All values in the following table come from r2SCAN calculations in the unnamed code and give the product of resistivity and mean free path, c-axis phonon-limited resistivity at 300 K, volume per atom and density of 13 crystals of space group P-6m2.

```
crystal,resistivity × mean free path (×10⁻¹⁶ Ω m²),c-axis phonon-limited resistivity at 300 K (μΩ cm),volume per atom (Å³),density (g/cm³)
Au3Pt,9.1,5.73,16.93,19.3
Zn3Pt,9.8,7.58,14.48,11.2
RhRu3,5.5,11.26,13.55,12.4
VWN2,7.9,14.27,9.40,11.6
PtRu5,5.6,16.14,13.82,14.0
ZrVC2,18.0,18.31,13.01,5.3
NbVN2,21.8,21.30,9.73,7.3
Ir3Mo,6.7,21.72,14.48,19.3
TiW2N3,12.5,60.78,10.00,12.7
Nb2VCN2,14.9,94.19,10.33,7.4
Ta2NbCN2,14.8,97.84,11.01,12.4
SrCdSi,32.3,108.41,27.07,4.7
Nb2P3,17.9,173.25,17.02,5.4
```

Of all the crystals in the table, SrCdSi has the largest product of resistivity and mean free path at 32.3 ×10⁻¹⁶ Ω m², while RhRu3 has the smallest at 5.5 ×10⁻¹⁶ Ω m². As a rule of thumb for this table, a higher density goes along with a smaller product of resistivity and mean free path, though not in every case. One exception to this is Au3Pt, which has a higher density than RhRu3 (19.3 g/cm³ against 12.4 g/cm³), yet its product of resistivity and mean free path of 9.1 ×10⁻¹⁶ Ω m² is larger than the 5.5 ×10⁻¹⁶ Ω m² of RhRu3. TiW2N3 and VWN2 also go against the tendency. The density of TiW2N3 is higher at 12.7 g/cm³, compared with 11.6 g/cm³ for VWN2, but its product of resistivity and mean free path is larger, 12.5 ×10⁻¹⁶ Ω m² against 7.9 ×10⁻¹⁶ Ω m². The 3 crystals that contain platinum have a mean product of resistivity and mean free path of 8.2 ×10⁻¹⁶ Ω m², while the others average 15.2 ×10⁻¹⁶ Ω m².